### Table of density of states near the Fermi level and work function for films with (311) faces

The following table gives calculated values of density of states near the Fermi level and work function for 14 films with (311) faces. All calculations used PBEsol and were run in GPAW 26.7.0.

| crystal | crystal structure | film | DOS within 0.2 eV of the Fermi level (states/eV per atom) | work function (eV) |
|---|---|---|---|---|
| Pt(311) | fcc | 4.7 Å | 1.5 | 5.839 |
| Rh(311) | fcc | 6.8 Å | 1.7 | 4.843 |
| Ni(311) | fcc | 11.5 Å | 1.7 | 4.826 |
| CoSi2(311) | fluorite | 4.8 Å | 0.5 | 4.768 |
| Co(311) | fcc | 10.4 Å | 1.1 | 4.611 |
| Cu(311) | fcc | 9.7 Å | 0.3 | 4.600 |
| AuGe2(311) | fluorite | 5.6 Å | 0.4 | 4.558 |
| Au2Ge3Sn(311) | – | 8 Å, Sn at the surface | 0.4 | 4.404 |
| Al(311) | fcc | 6.1 Å | 0.4 | 4.202 |
| Mo(311) | bcc | 4.7 Å | 1.2 | 4.017 |
| Ta(311) | bcc | 4.5 Å | 1.3 | 3.917 |
| Nb(311) | bcc | 5.5 Å | 1.5 | 3.693 |
| Sr(311) | – | 8 Å, Sr at the surface | 1.5 | 2.529 |
| Cs2Sr9(311) | – | 8 Å, Cs at the surface | 1.3 | 2.082 |

No clear trend connects the work function with the density of states near the Fermi level for these crystals. At one end of the work function range stands Pt(311) with 5.839 eV. At the other end stands Cs2Sr9(311) with 2.082 eV.